## Fermi velocity, mean nearest-neighbour distance and density of states near the Fermi level calculated for crystals of space group Cmmm

What follows is a table of 7 crystals of space group Cmmm. The Fermi velocity, mean nearest-neighbour distance and density of states near the Fermi level given for each were calculated in CP2K with rev-vdW-DF2.

```
crystal  mean Fermi velocity (×10⁵ m/s)  mean nearest-neighbour distance (Å)  DOS within 0.2 eV of the Fermi level (states/eV per atom)
TiTa                                3.5                               2.8270                                                        1.8
AlMo                                6.1                               2.6980                                                        0.6
TaW                                 6.4                               2.7816                                                        0.7
TaMo                                6.9                               2.7488                                                        0.7
TaMo3                               7.1                               2.7263                                                        0.5
TaW3                                7.4                               2.7397                                                        0.4
WMo                                 7.7                               2.7397                                                        0.5
```

On the whole, the density of states near the Fermi level is higher where the mean nearest-neighbour distance is larger. This is a tendency, not a strict law. The tendency does not hold for TaW3 and AlMo. Here the crystal with the larger mean nearest-neighbour distance, TaW3 (2.7397 Å against 2.6980 Å), has the lower density of states near the Fermi level: 0.4 states/eV per atom against 0.6 states/eV per atom. The mean nearest-neighbour distance spans a range from 2.6980 Å for AlMo up to 2.8270 Å for TiTa.